Below are the maximum atomic spin moment and gap between filled and empty levels of 7 point defects in crystals that contain oxygen. None of these values is measured: each was calculated with r2SCAN+rVV10, using VASP 6.6.1. Each crystal structure was first relaxed with PBE, and the calculations were then performed on the relaxed structures.

```
crystal   crystal structure                                      defect  max. spin moment of an atom (μB)  gap between filled and empty levels (eV)
TiWBi2O8                 C2  Bi vacancy (site 1 of 2), cell of 23 atoms                              0.46                                      0.63
Y2Hf2O7               Fd-3m                  In-doped, cell of 44 atoms                              0.12                                      0.00
LiTaO3                 Cmcm         Ta-on-Li antisite, cell of 30 atoms                              0.57                                      0.09
K2TaNbO6              Fm-3m                  Ru-doped, cell of 40 atoms                              1.91                                      0.87
In2Si2O7               C2/m                Si vacancy, cell of 32 atoms                              0.88                                      1.17
WO3                  P4/nmm            H interstitial, cell of 33 atoms                              0.38                                      0.57
TaNbO5                 C2/m                Ta vacancy, cell of 27 atoms                              0.71                                      0.11
```

The largest maximum atomic spin moment here is that of Ru-doped K2TaNbO6, 1.91 μB, and the smallest is found for In-doped Y2Hf2O7, 0.12 μB. The gap between filled and empty levels and the maximum atomic spin moment broadly move together. A crystal with a larger gap between filled and empty levels will usually have a larger maximum atomic spin moment, though not always.

The trend does not hold everywhere. Compare the Bi vacancy in TiWBi2O8 and the Ta vacancy in TaNbO5, with a gap between filled and empty levels of 0.63 eV and 0.11 eV respectively. Although the Bi vacancy in TiWBi2O8 has the larger gap between filled and empty levels, its maximum atomic spin moment of 0.46 μB is smaller than the 0.71 μB found for the Ta vacancy in TaNbO5. Of the crystals in the table, 3 contain tantalum. Their mean maximum atomic spin moment is 1.06 μB, whereas that of the rest is 0.46 μB.